Densities of states near the Fermi level for a set of crystals of space group P3m1

I run r2SCAN+rVV10 calculations in VASP 6.6.1 for 9 crystals of space group P3m1, and the table shows the resulting densities of states near the Fermi level. These values use structures that I first relax with rev-vdW-DF2. The mean atomic mass is not a calculated result. It follows from the formula alone.

```
crystal     DOS within 0.2 eV of the Fermi level (states/eV per atom)  mean atomic mass (u)
Al2B2AsN3                                                       0.075                  24.1
CdGe2SnO5                                                       0.077                  50.7
SnTeS                                                           0.280                  92.8
TaWTeS3                                                         0.414                  98.1
WSnTe2S2                                                        0.525                 103.6
GaInGe2Te5                                                      0.284                 107.5
PtWSnSe6                                                        0.182                 107.9
Re2Te2SeS                                                       0.861                 123.1
ReWTe3S                                                         0.500                 130.8
```

I see a tendency for the mean atomic mass to be higher in crystals whose density of states near the Fermi level is higher. Against this tendency, TaWTeS3 has a higher density of states near the Fermi level than PtWSnSe6 (0.414 states/eV per atom against 0.182 states/eV per atom) and yet a lower mean atomic mass (98.1 u against 107.9 u).

Re2Te2SeS has the highest density of states near the Fermi level in the table, 0.861 states/eV per atom, and Al2B2AsN3 the lowest, 0.075 states/eV per atom. The crystals that contain tellurium (6 of them) have a mean density of states near the Fermi level of 0.477 states/eV per atom, the others one of 0.111 states/eV per atom.